Calculated values of shear modulus and elastic constant C33 for crystals that contain aluminium

For 14 crystals that contain aluminium I calculated the shear modulus and elastic constant C33 with PET-OMat-S, running the calculations in UPET. The results are in the table that follows. I did not calculate the mean atomic mass. It comes directly from the chemical formula.

\begin{tabular}{lrrrr}
\hline
crystal & structure & mean atomic mass (u) & shear modulus (GPa) & C33 (GPa) \\
\hline
Cr6AlSiC4 & P-6m2 & 34.59 & 117.2 & 364.5 \\
TiAl3Co & P3m1 & 37.55 & 52.8 & 219.3 \\
V2Al & P4\_2/mnm & 42.96 & 64.7 & 216.0 \\
Mn4Al3 & I4/mmm & 42.96 & 107.6 & 185.9 \\
Al4As3P & P6\_3mc & 45.46 & 41.9 & 145.7 \\
AlAgS2 & P3m1 & 49.74 & 11.0 & 168.0 \\
ScAlAs2 & R3m & 55.45 & 15.1 & 110.3 \\
AlGa2BAs4 & R3m & 59.62 & 42.6 & 156.5 \\
Al4Ni3Pt & R3 & 59.89 & 80.8 & 268.6 \\
Al4Ni3Cu2Ir & P3m1 & 60.33 & 47.0 & 271.8 \\
TiTaAl2Co4 & P4/mmm & 64.81 & 68.2 & 255.4 \\
Al2GaPt2 & P3m1 & 102.77 & 62.8 & 249.9 \\
AlRuW & P-62m & 103.96 & 58.7 & 205.4 \\
AlRh2Ir & P4/mmm & 106.26 & 119.9 & 292.2 \\
\hline
\end{tabular}

On the whole, the elastic constant C33 is higher where the shear modulus is higher, though not in every case. Compare Mn4Al3 with Al4Ni3Cu2Ir. Although Mn4Al3 has the higher shear modulus, 107.6 GPa against 47.0 GPa, its elastic constant C33 of 185.9 GPa is lower than that of Al4Ni3Cu2Ir, 271.8 GPa.

Of all the crystals here, AlRh2Ir has the highest shear modulus (119.9 GPa), while AlAgS2 has the lowest (11.0 GPa). Of the crystals in the table, 3 contain arsenic. Their mean shear modulus is 33.2 GPa, while the others average 71.9 GPa.